For 6 crystals of space group P-43m, we calculated the minimum direct gaps with SCAN in GPAW 26.7.0, and the results are collected below. For the structures, we used geometries relaxed with r2SCAN. The column for mean atomic mass is derived from the formula alone and is not a calculated result.

```
crystal  minimum direct gap (eV)  mean atomic mass (u)
SiGe7                      0.592                    67
Mg3ZnS4                    3.552                    33
SiSn3C4                    1.985                    54
Ti3SiC4                    1.041                    27
ZnHg3S4                    0.325                    99
ZnCd3S4                    1.626                    66
```

Of all the entries, Mg3ZnS4 comes out with the largest minimum direct gap (3.552 eV) and ZnHg3S4 with the smallest minimum direct gap (0.325 eV). A higher mean atomic mass tends to go with a smaller minimum direct gap, although not in every case. Comparing SiSn3C4 and Ti3SiC4 shows an exception. The mean atomic mass is higher for SiSn3C4 (54 u) than for Ti3SiC4 (27 u). The minimum direct gap, however, is larger for SiSn3C4 (1.985 eV) than for Ti3SiC4 (1.041 eV).